**Crystals that contain tin compared by minimum direct gap, mean nearest-neighbour distance and density**

Using VASP with LAK, minimum direct gap, mean nearest-neighbour distance and density were calculated for 8 crystals that contain tin. The table gives the results. Unlike the other columns, the mean atomic mass needs no calculation, only the formula.

```
crystal       structure  minimum direct gap (eV)  mean atomic mass (u)  mean nearest-neighbour distance (Å)  density (g/cm³)
HfPdSn     half-Heusler                    1.755                 134.5                                2.776           10.178
HfNiSn     half-Heusler                    1.596                 118.6                                2.668           10.101
Sr2TiSnO6          Pmm2                    3.131                  43.8                                2.130            5.593
Hf3SnO8            C222                    4.882                  65.2                                2.056            7.725
SnO2           P4_2/nmc                    1.958                  50.2                                2.030            7.101
SnO2             P3_221                    2.426                  50.2                                1.958            4.891
Mg4SiSnO8         F-43m                    4.241                  26.6                                1.869            4.233
MgSnB2O6            R-3                    4.918                  26.1                                1.524            4.480
```

Broadly, where the minimum direct gap is larger, the mean atomic mass is lower. Not every pair fits. Hf3SnO8 has 4.882 eV for the minimum direct gap and Sr2TiSnO6 has 3.131 eV, but the mean atomic mass of Hf3SnO8 (65.2 u) is higher than that of Sr2TiSnO6 (43.8 u). Between HfNiSn (1.596 eV) and MgSnB2O6 (4.918 eV) lies the whole spread of minimum direct gap in this table.